We calculated the density, lattice parameter b and lattice parameter a of 13 crystals of space group Pmmm that contain sulfur using r2SCAN as implemented in the unnamed code. The table below collects the values. The mean atomic mass in the table was not a result of the calculations. It followed directly from the chemical formula.

```
crystal     mean atomic mass (u)  density (g/cm³)  b (Å)  a (Å)
Zr3HfS8                       59              4.8  6.247   4.38
Pb2TeS                       144              7.7  6.327   4.40
Sn3Pb3Te5S                   137              7.0  6.400   4.50
MgZnCd2S4                     55              4.9  5.321   3.76
Pb6Te3SeS2                   147              7.8  6.347   4.43
Ge4Se3S                       70              5.4  5.571   3.93
Cd3Pb3Te5S                   136              7.4  6.158   4.42
Sn4Se3S                       93              5.8  5.976   4.22
Na3InS2                       41              2.5  5.212   3.96
Cd4Se3S                       90              6.7  5.632   3.98
Cd3Hg3Te5S                   134              8.3  6.079   4.18
Ge3Pb3Te5S                   126              6.9  6.190   4.41
Pb4Se3S                      137              7.9  6.133   4.33
```

Broadly, the crystals with the larger lattice parameters a were also those with the larger lattice parameters b. One exception was Cd3Pb3Te5S compared with Zr3HfS8. Its lattice parameter a was larger, at 4.42 Å versus 4.38 Å, but its lattice parameter b, at 6.158 Å, was smaller than the 6.247 Å of Zr3HfS8. The series Ge4Se3S 5.571 Å, Sn4Se3S 5.976 Å, Pb4Se3S 6.133 Å replaced one element by the next one down its group, and the lattice parameter b rose with each step.